## Crystals that contain carbon: elastic constant C13 and Fermi velocity

This table shows the elastic constant C13 and Fermi velocity of 16 crystals that contain carbon. None of the values is measured: all were calculated in CP2K with PBE.

| crystal | structure | C13 (GPa) | mean Fermi velocity (×10⁵ m/s) |
|---|---|---|---|
| TiNbPC | P4/mmm | 69 | 5.838 |
| LaC2 | I4/mmm | 27 | 8.217 |
| TaNbCN | P4/mmm | 137 | 8.664 |
| Hf2SiC | P4/mmm | 57 | 4.877 |
| Ta2CS | R-3m | 164 | 5.585 |
| WSiC2 | P3m1 | 119 | 4.655 |
| TaMoC2 | P4/mmm | 136 | 6.849 |
| NbSiC2 | P-4m2 | 142 | 3.414 |
| WMoSiC | P3m1 | 184 | 4.249 |
| GePb2C | R3m | 30 | 5.622 |
| TaGeSnC | P3m1 | 62 | 4.229 |
| HfTaC2 | P4/mmm | 124 | 8.087 |
| HfNbCN | P4/mmm | 125 | 7.760 |
| ZrTaC2 | P4/mmm | 115 | 7.503 |
| TiTaC2 | P4/mmm | 117 | 6.937 |
| NbAlC2 | P4/mmm | 142 | 4.771 |

For these crystals the Fermi velocity does not follow the elastic constant C13 in any clear way.